The following table summarises the maximum atomic spin moment, substitution energy and density of states near the Fermi level of 9 cobalt-doped crystals, each calculated with PBEsol as implemented in VASP.

```
crystal    crystal structure                      defect  max. spin moment of an atom (μB)  substitution energy (eV)  DOS within 0.4 eV of the Fermi level (states/eV per atom)
MnPdGe                 P-62m  Co-doped, cell of 27 atoms                              3.46                       0.4                                                       0.50
TiFe2BiO6                 R3  Co-doped, cell of 40 atoms                              3.83                       0.6                                                       0.53
MnPd               CsCl type  Co-doped, cell of 32 atoms                              3.76                       0.8                                                       0.64
CrIr3             Cu3Au type  Co-doped, cell of 32 atoms                              1.65                       0.4                                                       0.79
MnAlFe2              Heusler  Co-doped, cell of 32 atoms                              2.25                      −0.2                                                       0.87
Fe2B                  I4/mcm  Co-doped, cell of 24 atoms                              1.80                       0.1                                                       0.87
PtIr7                   Cmmm  Co-doped, cell of 32 atoms                              1.31                      −0.2                                                       1.02
MnPt8                 I4/mmm  Co-doped, cell of 27 atoms                              3.50                       0.2                                                       1.16
PtIr                    Pmmn  Co-doped, cell of 32 atoms                              1.65                      −0.1                                                       1.16
```

Averaged over the 3 crystals that contain platinum, the substitution energy is 0.0 eV. For the others, the mean is 0.4 eV. Looking down the table, one sees that the maximum atomic spin moment mostly follows the substitution energy: crystals with a higher substitution energy usually have a larger maximum atomic spin moment. Co-doped CrIr3 is an exception to this trend: its substitution energy is higher than that of Co-doped MnAlFe2 (0.4 eV against −0.2 eV), yet its maximum atomic spin moment is smaller (1.65 μB against 2.25 μB). Each defect is neutral, and its energy is computed for atoms exchanged with the pure elements.